**The defect formation energy and maximum gap near the Fermi level of point defects in crystals that contain indium**

This table gives the defect formation energy and maximum gap near the Fermi level for 9 point defects in crystals that contain indium. The values come from calculations with PBEsol, done in VASP 6.6.1.

| crystal | crystal structure | defect | defect formation energy (eV) | max. gap near the Fermi level (eV) |
|---|---|---|---|---|
| InP | zinc blende | P-on-In antisite, cell of 32 atoms | 2.68 | 0.381 |
| In2CS | R3m | S-on-C antisite, cell of 28 atoms | −2.56 | 0.446 |
| GaInP2 | R3m | P-on-In antisite, cell of 28 atoms | 1.67 | 0.605 |
| AlGa4In3N8 | Pm | In interstitial, cell of 33 atoms | 6.33 | 0.835 |
| In2Se3 | P6_1 | Se vacancy (site 3 of 3), cell of 29 atoms | 0.39 | 1.059 |
| YScInN3 | P3m1 | Y vacancy, cell of 23 atoms | 8.64 | 1.479 |
| YAl6GaIn4N12 | P1 | N vacancy (site 8 of 12), cell of 23 atoms | 4.73 | 1.573 |
| AlGaIn2N4 | P2_1 | N vacancy (next to 1 Ga and 3 In), cell of 31 atoms | 1.76 | 1.601 |
| Ga3In2N5 | C2 | N vacancy (site 2 of 3), cell of 29 atoms | 2.44 | 1.719 |

For these crystals, the maximum gap near the Fermi level and the defect formation energy appear unrelated. If only the 5 crystals that contain nitrogen are counted, the mean defect formation energy is 4.78 eV. The other crystals give a mean of 0.55 eV.

All defects here carry no charge. The energies refer to exchange of atoms with the pure elements.